The table below lists the minimum direct gap, maximum zone-centre phonon frequency without LO shift and minimum optical phonon frequency of 8 crystals of three elements, all calculated with LDA in GPAW 26.7.0.

<table>
<tr><th>crystal</th><th>structure</th><th>minimum direct gap (eV)</th><th>max. phonon at Γ, no LO shift (cm⁻¹)</th><th>min. optical phonon at Γ (cm⁻¹)</th></tr>
<tr><td>KScO2</td><td>R-3m</td><td>4.034</td><td>539.13</td><td>135.3</td></tr>
<tr><td>NbAlO4</td><td>P2/c</td><td>3.556</td><td>839.14</td><td>152.5</td></tr>
<tr><td>YAlO3</td><td>P3m1</td><td>3.288</td><td>739.65</td><td>146.1</td></tr>
<tr><td>MgZn2S3</td><td>P3m1</td><td>2.306</td><td>390.73</td><td>61.2</td></tr>
<tr><td>CrMoS4</td><td>P-6m2</td><td>0.759</td><td>510.45</td><td>38.9</td></tr>
<tr><td>InB3P4</td><td>I-42m</td><td>0.572</td><td>737.65</td><td>148.5</td></tr>
<tr><td>CdPb2Se3</td><td>P-3m1</td><td>0.296</td><td>156.53</td><td>52.5</td></tr>
<tr><td>Ga2SbP</td><td>P-4m2</td><td>0.178</td><td>337.83</td><td>68.8</td></tr>
</table>

There is a general tendency for the minimum direct gap to be larger in crystals whose maximum zone-centre phonon frequency without LO shift is higher. Counterexample: YAlO3, maximum zone-centre phonon frequency without LO shift 739.65 cm⁻¹, minimum direct gap 3.288 eV, against KScO2, maximum zone-centre phonon frequency without LO shift 539.13 cm⁻¹, minimum direct gap 4.034 eV. The maximum zone-centre phonon frequency without LO shift is higher for YAlO3, the minimum direct gap smaller.

InB3P4 also breaks the pattern relative to MgZn2S3. With 737.65 cm⁻¹, its maximum zone-centre phonon frequency without LO shift is higher than the 390.73 cm⁻¹ of MgZn2S3, while its minimum direct gap is smaller, at 0.572 eV compared with 2.306 eV. The maximum zone-centre phonon frequency without LO shift of YAlO3 is 739.65 cm⁻¹, almost the same as the 737.65 cm⁻¹ of InB3P4. Their minimum direct gap values are clearly apart, though, at 3.288 eV and 0.572 eV.